This table gives calculated values of the change in volume per atom and distance to the site's neighbours for 11 point defects in crystals that contain boron, obtained with PBE in VASP.

\begin{tabular}{lrrrr}
\hline
crystal & crystal structure & defect & change in volume (\%) & mean distance to neighbours (Å) \\
\hline
Pt2B & P6\_3/mmc & 25\% Ir & -2.22 & 2.1779 \\
CaSnB2O6 & R-3 & Al-doped, cell of 40 atoms & -2.03 & 1.9573 \\
Nb3B2 & P4/mbm & Cr-doped, cell of 30 atoms & -1.40 & 2.4241 \\
LaRu3B2 & P6/mmm & 25\% Y & -0.83 & 3.1683 \\
BP & zinc blende & Ge-doped, cell of 54 atoms & 0.61 & 2.0587 \\
Mo3B & Cmcm & O-doped, cell of 24 atoms & 0.94 & 2.5032 \\
AlB4PN4 & R3m & Si-doped, cell of 40 atoms & 1.80 & 1.7070 \\
GaBO3 & R-3c & 16.7\% N & 2.42 & 1.4637 \\
B6Sb5N & P31m & Cd-doped, cell of 36 atoms & 4.15 & 2.1229 \\
B2PN & P-4m2 & 12.5\% Si & 6.80 & 1.9644 \\
GaB2P3 & Cmc2\_1 & 25\% Si & 7.81 & 2.2434 \\
\hline
\end{tabular}

The table shows no clear relation between distance to the site's neighbours and change in volume per atom. Al-doped CaSnB2O6 and B2PN with 12.5% Si have nearly the same distance to the site's neighbours (1.9573 Å and 1.9644 Å) but clearly different changes in volume per atom (-2.03 % and 6.80 %).